Table of mean nearest-neighbour distance and Fermi velocity for crystals of three elements

The table lists mean nearest-neighbour distance and Fermi velocity for 8 crystals of three elements, all calculated at the PBEsol level with VASP 6.6.1.

```
crystal            mean nearest-neighbour distance (Å)  mean Fermi velocity (×10⁵ m/s)
ScNbSi2 (Amm2)                                   2.642                           3.255
Ac2ZnGe (Heusler)                                3.320                           3.750
NbZnNi2 (P4/mmm)                                 2.528                           4.210
LaInN2 (P4/mmm)                                  2.463                           3.031
GaCu2Au (Heusler)                                2.611                          11.823
Ta2SiC (R-3m)                                    2.310                           5.261
Ti2NiCu (P4/mmm)                                 2.587                           2.323
Ni2CuW (Heusler)                                 2.491                           2.473
```

At 11.823 ×10⁵ m/s, the Fermi velocity of GaCu2Au is the highest in the set, while Ti2NiCu sits at the bottom with 2.323 ×10⁵ m/s. Here the Fermi velocity gives no useful hint about the mean nearest-neighbour distance.